# Films with (100) faces: ionisation energy, electron affinity and band gap from calculation

The ionisation energy, electron affinity and band gap shown for these 7 films with (100) faces are calculated values, obtained with PBE in GPAW. The atomic positions and cell shapes were taken from PBEsol relaxations done beforehand.

```
crystal         crystal structure             film  ionisation energy (eV)  electron affinity (eV)  band gap (eV)
Te8Se(100)                     C2           11.1 Å                     4.7                    4.15          0.596
Ga2InAs2P(100)              I-4m2            8.1 Å                     4.9                    3.99          0.900
SiGeSn(100)                  Imm2  8.2 Å, H-capped                     4.5                    3.54          0.954
ZnO(100)                 P4_2/mnm           11.0 Å                     5.6                    4.62          1.018
SiO2(100)                    P2_1           13.1 Å                     6.5                    4.68          1.802
CdSO4(100)                 Pmn2_1           16.3 Å                     7.5                    4.53          2.925
ZrO2(100)                P4_2/nmc            9.0 Å                     5.1                    2.06          3.035
```

A larger band gap generally goes with a higher ionisation energy here, although individual crystals may not follow it. ZrO2(100) and SiO2(100) do not fit the pattern. The band gap of ZrO2(100), 3.035 eV, is larger than that of SiO2(100), 1.802 eV, but its ionisation energy is lower: 5.1 eV versus 6.5 eV. Of all the crystals listed, ZrO2(100) has the largest band gap (3.035 eV) and Te8Se(100) the smallest band gap (0.596 eV).